Computed maximum zone-centre phonon frequency without LO shift, density and elastic constant C12 of crystals of space group P-62m

I ran PET-OMat-S calculations in UPET for 11 crystals of space group P-62m, and the table gives their maximum zone-centre phonon frequency without LO shift, density and elastic constant C12.

```
crystal	max. phonon at Γ, no LO shift (cm⁻¹)	density (g/cm³)	C12 (GPa)
AlAu5	172.5	16.02	125.92
Co3W3SiGe2	392.0	12.57	146.96
CrFePt2P2	411.0	10.98	481.77
Hf3As2S3	378.9	7.82	103.46
Tl5AgSe3	163.0	7.72	31.78
Mn3Co3AsP2	400.5	7.41	105.00
TiNbSi	460.2	5.84	97.44
Cs5AgSe3	140.3	3.87	17.54
Rb5AgSe3	145.4	3.34	18.23
K5AgSe3	159.7	2.64	22.74
K5AgS3	245.5	2.18	25.80
```

Where the density is higher, the elastic constant C12 is mostly higher too. The tendency does not hold for Cs5AgSe3 and K5AgS3. With 3.87 g/cm³ against 2.18 g/cm³, Cs5AgSe3 has the higher density, but its elastic constant C12, 17.54 GPa, is lower than that of K5AgS3, 25.80 GPa. At the top of the elastic constant C12 range is CrFePt2P2 with 481.77 GPa, and at the bottom is Cs5AgSe3 with 17.54 GPa. Along K5AgSe3 22.74 GPa, Rb5AgSe3 18.23 GPa, Cs5AgSe3 17.54 GPa, where one element moves down its group, the elastic constant C12 falls step by step.